Table of substitution energy and change in volume per atom for nitrogen-doped crystals

The table lists 10 nitrogen-doped crystals together with their substitution energy and change in volume per atom. All values were calculated with PBEsol in VASP.

| crystal | crystal structure | defect | substitution energy (eV) | change in volume (%) |
|---|---|---|---|---|
| TiSiC2 | R3m | N-doped, cell of 28 atoms | −2.71 | −0.6 |
| Ba2Ag2CS | P-6m2 | N-doped, cell of 24 atoms | −2.15 | 2.8 |
| Ti3NbC4 | Pmmm | N-doped, cell of 32 atoms | −1.87 | −0.3 |
| LaCO | C2/m | N-doped, cell of 24 atoms | −1.37 | −1.3 |
| ReO3 | ReO3 type | N-doped, cell of 32 atoms | 2.83 | 0.1 |
| ReW2O9 | Cmmm | N-doped, cell of 24 atoms | 2.94 | 1.1 |
| PtS | P4_2/mmc | N-doped, +1.5% biaxial strain in the (001) plane, cell of 32 atoms | 3.16 | −1.2 |
| ZnCdO2 | P3m1 | N-doped, cell of 32 atoms | 4.39 | −0.2 |
| Ta2O5 | Pbam | N-doped, cell of 28 atoms | 4.89 | 0.7 |
| Mg6ZnCdO8 | P4/mmm | N-doped, cell of 32 atoms | 5.41 | 0.2 |

The change in volume per atom ranges from −1.3 % for N-doped LaCO to 2.8 % for N-doped Ba2Ag2CS. So N-doped Ba2Ag2CS has the largest value, and N-doped LaCO has the smallest. Does the change in volume per atom follow the substitution energy? For these crystals, no clear pattern emerges. The defects are neutral. Their energies are for atoms exchanged with the pure elements.